Calculated effective electron mass and effective hole mass of crystals of space group Cc that contain selenium

Using VASP with PBEsol, the effective electron mass and effective hole mass were calculated for 7 crystals of space group Cc that contain selenium, and the results are gathered in the table.

| crystal | electron mass (mₑ) | hole mass (mₑ) |
|---|---|---|
| MgZnTeSe | 0.13 | 0.34 |
| GaAgSeS | 0.09 | 0.21 |
| Sr2SeSO2 | 0.73 | 1.34 |
| GaCuSeS | 0.08 | 0.23 |
| Ga2Te2Se | 0.22 | 0.31 |
| MgZn3Se4 | 0.12 | 0.33 |
| LiAgSe3C | 1.82 | 0.77 |

- Among these crystals, LiAgSe3C has the largest effective electron mass at 1.82 mₑ, while GaCuSeS has the smallest at 0.08 mₑ.
- Broadly, crystals with a larger effective electron mass also tend to have a larger effective hole mass.
- GaAgSeS does not fit this tendency: its effective electron mass is larger than that of GaCuSeS (0.09 mₑ against 0.08 mₑ), yet its effective hole mass is smaller (0.21 mₑ against 0.23 mₑ).
- Splitting the table helps here: the 3 crystals that contain gallium average 0.13 mₑ in effective electron mass, the remaining ones 0.70 mₑ.